### Table of elastic constant C33, minimum optical phonon frequency and elastic constant C44 for crystals of three elements

The table below lists the elastic constant C33, minimum optical phonon frequency and elastic constant C44 of 13 crystals of three elements, calculated with PET-OMat-S in UPET. The mean atomic mass is not a result of the calculations. It follows directly from the chemical formula.

| crystal | structure | mean atomic mass (u) | C33 (GPa) | min. optical phonon at Γ (cm⁻¹) | C44 (GPa) |
|---|---|---|---|---|---|
| Ge2Pb3Se5 | R-3m | 116.17 | 76.1 | -64.56 | 42.44 |
| PdPt3Bi8 | R-3 | 196.96 | 85.2 | 16.60 | 19.36 |
| Na5Sr2Bi3 | I4/mmm | 91.71 | 24.7 | 16.68 | 11.20 |
| Mg2PtPb | P6_3/mmc | 112.72 | 183.1 | 27.89 | 19.81 |
| CoAuSn2 | R3 | 123.33 | 170.4 | 48.59 | 37.98 |
| Al4CuIr5 | P4/mmm | 113.26 | 350.3 | 61.40 | 124.37 |
| Cr3Mo3Pb2 | R32 | 107.28 | 182.7 | 65.78 | 51.38 |
| Ni9PdPt2 | P4/mmm | 85.40 | 273.2 | 79.76 | 114.97 |
| FeCu3Si4 | R3 | 44.85 | 178.9 | 87.49 | 34.77 |
| ZrVN2 | P3m1 | 42.55 | 380.5 | 91.08 | 153.34 |
| MnFe2Co | R-3m | 56.39 | 350.0 | 110.10 | 82.83 |
| TiAlCu | I4mm | 46.13 | 162.1 | 182.66 | 99.92 |
| ScAl5N6 | R3 | 21.99 | 258.7 | 185.53 | 102.61 |

In general, the higher the elastic constant C44, the higher the elastic constant C33, although the trend is not strict. An exception: TiAlCu has a higher elastic constant C44 than Mg2PtPb (99.92 GPa and 19.81 GPa), but the elastic constant C33 of TiAlCu, 162.1 GPa, is lower than that of Mg2PtPb, 183.1 GPa. For the 3 entries that contain aluminium, the elastic constant C44 averages 108.97 GPa. For all other entries it averages 56.81 GPa. Of all entries, ZrVN2 has the highest elastic constant C44 (153.34 GPa) and Na5Sr2Bi3 the lowest (11.20 GPa). A phonon frequency reported as negative in the table is an imaginary frequency. We conclude that the structure cannot be stable in the form considered.